For 11 crystals of space group I-4m2, we calculated the density and formation energy with PBEsol, using VASP, and collect the results in the following table. No calculation is needed for the mean atomic mass, which follows from the formula.

| crystal | density (g/cm³) | mean atomic mass (u) | formation energy (eV/atom) |
|---|---|---|---|
| Hf2TiTaN4 | 12.5 | 80.2 | -1.7502 |
| MgZn4O5 | 5.1 | 36.6 | -1.7252 |
| Zn5Se2S3 | 4.7 | 58.1 | -0.7468 |
| CdCu4O5 | 6.2 | 44.7 | -0.5559 |
| MgCu2SeS2 | 4.2 | 49.1 | -0.5291 |
| LiTa2BiN4 | 11.4 | 79.2 | -0.4078 |
| In2AgAsSe2 | 5.7 | 95.1 | -0.3021 |
| NbAl2Ni | 5.9 | 51.4 | -0.2691 |
| TiGaAgRu | 9.2 | 81.6 | -0.2435 |
| BeHg2Te2Se | 7.3 | 124.1 | -0.1889 |
| GePb2 | 7.7 | 162.3 | 0.3145 |

Among the crystals in the table, GePb2 has the highest formation energy (0.3145 eV/atom) and Hf2TiTaN4 has the lowest formation energy (-1.7502 eV/atom). Looking down the table, one sees that the mean atomic mass mostly follows the formation energy: crystals with a higher formation energy usually have a higher mean atomic mass. MgCu2SeS2 is an exception to this trend: its formation energy is higher than that of Hf2TiTaN4 (-0.5291 eV/atom against -1.7502 eV/atom), yet its mean atomic mass is lower (49.1 u against 80.2 u). NbAl2Ni and LiTa2BiN4 are likewise an exception, since NbAl2Ni has the higher formation energy, -0.2691 eV/atom compared with -0.4078 eV/atom, but a mean atomic mass that is lower: 51.4 u compared with 79.2 u.